# Point defects in crystals that contain sulfur: density of states near the Fermi level and defect formation energy

VASP calculations with PBE gave the density of states near the Fermi level and defect formation energy of the 8 point defects in crystals that contain sulfur tabulated below.

\begin{tabular}{lrrrr}
\hline
crystal & crystal structure & defect & DOS within 0.4 eV of the Fermi level (states/eV per atom) & defect formation energy (eV) \\
\hline
ZrHfGe2S2 & P4mm & S-on-Ge antisite, cell of 24 atoms & 0.3 & 0.274 \\
FeCu2GeS4 & I-42m & Cu vacancy, cell of 31 atoms & 0.4 & 0.529 \\
NbSF2 & P4/mmm & Nb vacancy, cell of 31 atoms & 0.3 & 0.815 \\
YS & rock salt & Y vacancy, cell of 31 atoms & 0.4 & 1.064 \\
Cu6SeS5 & P3m1 & S vacancy (site 1 of 5), cell of 35 atoms & 0.4 & 1.352 \\
Nb3S4 & P6\_3/m & C interstitial, cell of 29 atoms & 0.3 & 2.557 \\
CuS2 & Pa-3 & S interstitial, cell of 25 atoms & 0.4 & 2.654 \\
Zr2CS & P6\_3/mmc & S vacancy, cell of 31 atoms & 0.3 & 3.989 \\
\hline
\end{tabular}

The S vacancy in Zr2CS has the highest defect formation energy in the table (3.989 eV), the S-on-Ge antisite in ZrHfGe2S2 the lowest defect formation energy (0.274 eV). No clear link between density of states near the Fermi level and defect formation energy appears here.